### A computational survey of defect formation energy and maximum shift of a host atom in point defects in crystals that contain niobium

I calculated the defect formation energy and maximum shift of a host atom of 9 point defects in crystals that contain niobium with SevenNet-0 in SevenNet and list the results in the table below.

| crystal | crystal structure | defect | defect formation energy (eV) | max. shift of a host atom (Å) |
|---|---|---|---|---|
| ZrHf2NbO8 | Amm2 | Nb interstitial, cell of 25 atoms | 4.1 | 0.246 |
| Nb2AsP | Imm2 | Nb vacancy (next to 4 As and 2 P), +2% biaxial strain in the (001) plane, cell of 35 atoms | 1.9 | 0.077 |
| Nb2CN | Imm2 | C interstitial, cell of 33 atoms | 1.7 | 0.178 |
| TiNb2MoN4 | P2/m | Nb-on-Ti antisite, cell of 32 atoms | 1.6 | 0.075 |
| Nb3Pt | Pm-3n | Pt-on-Nb antisite, cell of 32 atoms | 1.1 | 0.020 |
| BaNb2PbO6 | Fm-3m | H interstitial, cell of 31 atoms | 1.0 | 0.592 |
| TaNb2Al9 | Immm | H interstitial, cell of 37 atoms | 0.4 | 0.191 |
| K2TaNbO6 | Fm-3m | Ta-on-Nb antisite, cell of 40 atoms | -1.2 | 0.009 |
| TaNbO3 | Cm | O interstitial, cell of 31 atoms | -1.2 | 1.118 |

Of all entries, the O interstitial in TaNbO3 has the largest maximum shift of a host atom (1.118 Å) and the Ta-on-Nb antisite in K2TaNbO6 the smallest (0.009 Å). No consistent trend links the maximum shift of a host atom to the defect formation energy among these crystals. All defects are neutral, and their energies refer to atoms exchanged with the pure elements.